Change in volume per atom and distance to the site's neighbours across point defects in crystals that contain carbon

Here are 11 point defects in crystals that contain carbon. We calculated their change in volume per atom and distance to the site's neighbours with PBEsol, using VASP.

| crystal | crystal structure | defect | change in volume (%) | mean distance to neighbours (Å) |
|---|---|---|---|---|
| SiSnC2 | P-4m2 | 25% N | -0.862 | 2.050 |
| K2PtC2 | P-3m1 | Au-doped, cell of 30 atoms | 0.637 | 1.974 |
| HfTaC2 | Cm | 8.33% N | -0.376 | 2.264 |
| NbC | rock salt | Hf-doped, cell of 32 atoms | 0.621 | 2.244 |
| NbSi3C4 | P3m1 | V-doped, cell of 32 atoms | -1.436 | 1.967 |
| MoC | WC type | 25% Fe | -5.628 | 2.128 |
| Na2PdC2 | P-3m1 | Mg-doped, −1.2% biaxial strain in the (0001) plane, cell of 30 atoms | -0.281 | 2.360 |
| Zr2InC | P6_3/mmc | 12.5% Al | -0.652 | 3.222 |
| Nb4Al2CN | P-3m1 | 25% Sb | 10.306 | 2.788 |
| SiC | R3m | 12.5% B | 2.508 | 2.011 |
| Nb2C | CdI2 type | 11.1% N | -0.293 | 2.170 |

For the change in volume per atom, the two ends are Nb4Al2CN with 25% Sb at 10.306 % and MoC with 25% Fe at -5.628 %. Compare the distance to the site's neighbours with the change in volume per atom. There's no clear pattern in this table.